### Minimum direct gaps of crystals that contain tin

The 17 crystals that contain tin in this table are compared by minimum direct gaps. The calculations used PBEsol and were run in VASP 6.6.1. Unlike the calculated properties, the mean atomic mass requires nothing beyond the formula.

```
crystal	structure	mean atomic mass (u)	minimum direct gap (eV)
TiSnO4	P2_12_12_1	38.43	2.7
SrTiSnPbO6	Pmmm	55.74	2.7
Ba3Al2SnO8	Cm	50.90	2.1
Rb2SrSnIBr5	Pmmm	90.37	1.1
Rb2SnAs2	Ibam	87.90	1.0
SnF2	rutile	52.24	2.6
CdSnP2	I-42d	73.27	0.4
SnSeS	Imma	76.58	0.3
Si3SnO8	P3m1	27.58	3.2
BaSrZrSnO6	P4_2/m	53.09	4.1
ZnSnO2	P2_1/m	54.02	1.4
CsRbSnF6	P3m1	50.12	5.4
LaTaSn2O6	Pmm2	65.33	1.2
MoSiSn	P3_212	80.92	0.4
KLaZrSnO6	I-4	48.39	3.8
Cs2BaSnBr5Cl	Amm2	95.68	1.9
SrHf2SnO6	Pmm2	65.93	3.0
```

As a rule, a higher mean atomic mass goes with a smaller minimum direct gap, though not in every case. Cs2BaSnBr5Cl and CdSnP2 run against this tendency. Although the mean atomic mass of Cs2BaSnBr5Cl is higher, 95.68 u as against 73.27 u, its minimum direct gap (1.9 eV) is larger than that of CdSnP2 (0.4 eV). In the same way, the minimum direct gap of BaSrZrSnO6 (4.1 eV) is larger than that of TiSnO4 (2.7 eV), even though BaSrZrSnO6 has the higher mean atomic mass of the two (53.09 u and 38.43 u respectively). Similar mean atomic masses do not imply similar minimum direct gaps. BaSrZrSnO6 has a mean atomic mass of 53.09 u and ZnSnO2 one of 54.02 u, yet their minimum direct gaps are 4.1 eV and 1.4 eV. A calculated result does not establish that a crystal can be made, and some of the crystals considered here exist only on paper.